## Table of elastic constant C11, elastic constant C44 and formation energy, crystals with the half-Heusler structure that contain silver

Below, 9 crystals with the half-Heusler structure that contain silver with their elastic constant C11, elastic constant C44 and formation energy, each value calculated at the PET-OMAD-S level in UPET 0.3.1.

| crystal | C11 (GPa) | C44 (GPa) | formation energy (eV/atom) |
|---|---|---|---|
| ScAgSn | 109 | 46 | -0.505 |
| MgAgSb | 69 | 29 | -0.248 |
| MgAgAs | 67 | 25 | -0.225 |
| MgAgSn | 77 | 24 | -0.196 |
| MgAgP | 69 | 22 | -0.182 |
| MgAgBi | 63 | 22 | -0.153 |
| CdAgSb | 72 | 12 | 0.015 |
| AlCuAg | 107 | 8 | 0.109 |
| ZnAgSb | 71 | 2 | 0.086 |

The highest formation energy in the table belongs to AlCuAg (0.109 eV/atom), the lowest to ScAgSn (-0.505 eV/atom). Elastic constant C44 and formation energy run against each other here: a higher elastic constant C44 mostly comes with a lower formation energy. AlCuAg and ZnAgSb do not fit the tendency. The elastic constant C44 of AlCuAg is higher (8 GPa against 2 GPa), while its formation energy is higher (0.109 eV/atom against 0.086 eV/atom). For MgAgP -0.182 eV/atom, MgAgAs -0.225 eV/atom, MgAgSb -0.248 eV/atom, MgAgBi -0.153 eV/atom, where one element moves down its group, formation energy changes direction along the way.